## On the maximum atomic spin moment and gap between filled and empty levels of point defects in crystals that contain oxygen

Calculations with PBE+D4 in CP2K yield the maximum atomic spin moment and gap between filled and empty levels of 11 point defects in crystals that contain oxygen, which the table collects. The geometries come from an earlier relaxation with PBEsol.

| crystal | crystal structure | defect | max. spin moment of an atom (μB) | gap between filled and empty levels (eV) |
|---|---|---|---|---|
| Al2O3 | R-3 | P-doped, cell of 40 atoms | 0.8 | 0.830 |
| LiAlO2 | R-3m | H interstitial, cell of 29 atoms | 0.8 | 1.725 |
| Rb3As5O9 | P31m | Rb vacancy, cell of 33 atoms | 0.1 | 0.000 |
| AlGaIn2O6 | R3 | In vacancy (site 1 of 2), cell of 39 atoms | 0.5 | 0.000 |
| InCuO2 | R-3m | O interstitial, cell of 29 atoms | 0.5 | 0.000 |
| Al3InO6 | R3 | In vacancy, cell of 39 atoms | 0.6 | 0.017 |
| RbTlO | P4/nmm | N-doped, cell of 24 atoms | 0.8 | 0.590 |
| SiO2 | C222_1 | Al-doped, cell of 36 atoms | 0.2 | 0.000 |
| MgSiO3 | C2/m | 25% Sb | 0.9 | 0.565 |
| Si2CO6 | C2 | 12.5% Sb | 0.4 | 0.703 |
| LiAsO3 | R-3 | N-doped, cell of 40 atoms | 0.9 | 1.526 |

A mean gap between filled and empty levels of 0.006 eV is found for the 3 crystals that contain indium, compared with 0.742 eV for the rest. As a tendency, the maximum atomic spin moment is larger in those crystals whose gap between filled and empty levels is larger. The tendency does not hold for Si2CO6 with 12.5% Sb and the In vacancy in Al3InO6. Although Si2CO6 with 12.5% Sb has a larger gap between filled and empty levels (0.703 eV, compared with 0.017 eV), its maximum atomic spin moment is smaller: 0.4 μB against 0.6 μB.